We calculate the formation energy, mean nearest-neighbour distance and density of 9 crystals that contain selenium. We use PBEsol and run the calculations in the unnamed plane-wave code. The table below shows the results.

```
crystal      structure  formation energy (eV/atom)  mean nearest-neighbour distance (Å)  density (g/cm³)
CaCuSe2         P4/mmm                       -0.89                               2.5671            4.887
Zn2SeS              P2                       -0.59                               2.3779            5.370
Ge3SnSe4         Pm-3m                       -0.26                               2.8380            5.925
Ge2SnSe3         P-3m1                       -0.30                               2.8227            6.015
Ga2In2Te3Se       Fmm2                       -0.31                               2.7321            6.245
BaNiSe3       P6_3/mmc                       -0.90                               2.5909            6.270
ZnCd5Se6            C2                       -0.49                               2.5952            6.341
Sn2PbSeS2         Cmcm                       -0.48                               2.8750            6.452
SnPbSeO2          I4mm                       -0.93                               2.3773            8.298
```

The table shows a trend. The formation energy is usually higher in crystals whose mean nearest-neighbour distance is larger. An exception is BaNiSe3 against Zn2SeS. Its mean nearest-neighbour distance is larger (2.5909 Å against 2.3779 Å), yet its formation energy is lower (-0.90 eV/atom against -0.59 eV/atom). Sn2PbSeS2 has the largest mean nearest-neighbour distance in the table, at 2.8750 Å. SnPbSeO2 has the smallest, at 2.3773 Å.

Keep in mind that calculations of this kind cannot tell us whether every crystal here can be made. Some are only known on paper.